Below are 15 crystals that contain palladium with their elastic constant C11 and Young's modulus, as calculated using MACE 0.3.16 with MACE-MPA-0.

```
crystal       structure  C11 (GPa)  Young's modulus (GPa)
Fe7Co3NiPd3        P4mm      244.7                    172
Co4Pd            I4/mmm      328.1                    240
FePd               R-3m      271.0                    170
Pd4Mo              I4/m      276.0                    208
V3Zn8Pd          P4/mmm      163.3                    145
BaPdSiGe2          I4mm      107.0                     81
Pd3PtSi4             R3      133.4                     41
MgTiPd2          P4/mmm       94.6                     73
Pd2SiGe            Pmm2      137.3                    112
Cu3Pd3Sn2         P-6m2      158.6                    104
AgAuPd2Sn          P3m1      123.4                     63
In3Pd8Sb          P-6m2      174.3                     62
Co2Ag5Pd2Sn3       P3m1      151.3                     42
PdPtBiSb           P3m1      136.5                     73
Pd2Pt3             R-3m      323.9                    160
```

Where elastic constant C11 is higher, Young's modulus is usually higher too. Compare Co2Ag5Pd2Sn3 with BaPdSiGe2. The elastic constant C11 of Co2Ag5Pd2Sn3 is higher (151.3 GPa against 107.0 GPa), yet its Young's modulus (42 GPa) is lower than that of BaPdSiGe2 (81 GPa).